Using SIESTA 5.4.2 at the optB88-vdW level, we obtained the degrees of spin polarisation near the Fermi level of 7 crystals that contain cobalt, as listed below. All calculations were performed on structures relaxed beforehand with PBEsol. Unlike the other columns, the mean atomic mass is obtained from the formula rather than from the calculations.

| crystal | degree of spin polarisation (%) | mean atomic mass (u) |
|---|---|---|
| Ba2CoHgO4 (P4/mmm) | 55 | 74.8 |
| Co4NiPt2 (C2/m) | 63 | 97.8 |
| Co3Ni2Rh (Amm2) | 53 | 66.2 |
| CoNi2 (fluorite) | 79 | 58.8 |
| CoRu2 (fluorite) | 15 | 87.0 |
| Mn2ZnCoGe2 (P-6m2) | 1 | 63.2 |
| FeCo4 (C2/m) | 62 | 58.3 |

Among the crystals listed, the highest degree of spin polarisation near the Fermi level is found for CoNi2, at 79 %, while Mn2ZnCoGe2 has the lowest, at 1 %. No clear relation between degree of spin polarisation near the Fermi level and mean atomic mass is apparent in this table. A mean degree of spin polarisation near the Fermi level of 65 % is found for the 3 crystals that contain nickel, and one of 33 % for all others.